## Crystals of space group P2/c that contain silicon, minimum optical phonon frequency, maximum zone-centre phonon frequency without LO shift and lattice parameter a

The table lists the minimum optical phonon frequency, maximum zone-centre phonon frequency without LO shift and lattice parameter a of 7 crystals of space group P2/c that contain silicon, calculated with MACE-MPA-0 in MACE 0.3.16.

```
crystal,min. optical phonon at Γ (cm⁻¹),"max. phonon at Γ, no LO shift (cm⁻¹)",a (Å)
TiVSi4,187.92,412.4,5.841
TiNiSi4,-80.83,403.1,5.708
HfNiSi4,-91.44,360.3,5.661
ZrNiSi4,-76.82,378.1,5.417
ZrHfSi4,95.48,290.9,4.965
HfTaSi4,89.36,340.4,4.861
HfWSi4,90.52,356.8,4.821
```

In most cases, a crystal whose lattice parameter a is larger also has a higher maximum zone-centre phonon frequency without LO shift. ZrHfSi4 and HfWSi4 run against this tendency. ZrHfSi4 has the larger lattice parameter a, 4.965 Å against 4.821 Å, but its maximum zone-centre phonon frequency without LO shift, 290.9 cm⁻¹, is lower than the 356.8 cm⁻¹ of HfWSi4. In the table, TiVSi4 has the largest lattice parameter a, at 5.841 Å, and HfWSi4 has the smallest lattice parameter a, at 4.821 Å. Series with one element going down a group: TiNiSi4 5.708 Å, ZrNiSi4 5.417 Å, HfNiSi4 5.661 Å. The lattice parameter a changes direction along it. Mean lattice parameter a: 5.077 Å for the 4 crystals that contain hafnium, 5.655 Å for the rest. A negative entry in the phonon table denotes an imaginary frequency. Its presence shows that the structure is not stable in this form.